### Band gaps for a set of crystals that contain sodium

Here are the band gaps I calculated for 11 crystals that contain sodium, using PBE as implemented in CP2K 2026.2. The crystal structures themselves had been relaxed beforehand with r2SCAN. The mean atomic mass is listed only for reference, since it follows from the formula rather than from the calculations.

```
crystal    structure  band gap (eV)  mean atomic mass (u)
NaPt4Sb2        R-3m            0.0                149.55
NaAlPt3       P6/mmm            0.0                127.04
NaAg4Sb2        R-3m            0.0                 99.71
NaAu4Sb2        R-3m            0.0                150.63
NaPd4Sb2        R-3m            0.0                 98.88
NaLaTi2O6       Imm2            2.0                 35.36
NaHO          P2_1/m            3.1                 13.33
NaLaZr2O6       Amm2            3.4                 44.03
NaLaHf2O6     P4/mmm            3.6                 61.49
NaAlSiO4        P6_3            4.2                 20.29
NaBF4           Cmcm            8.3                 18.30
```

If you separate out the 4 crystals that contain antimony, their mean band gap is 0.0 eV, against 3.5 eV for the remaining ones. The mean atomic mass and the band gap broadly run against each other here, so that a higher mean atomic mass usually comes with a smaller band gap. Not every pair fits, though. NaLaHf2O6 has a mean atomic mass of 61.49 u and NaLaTi2O6 one of 35.36 u, so NaLaHf2O6 is the one with the higher mean atomic mass, and still its band gap of 3.6 eV is larger than the 2.0 eV of NaLaTi2O6.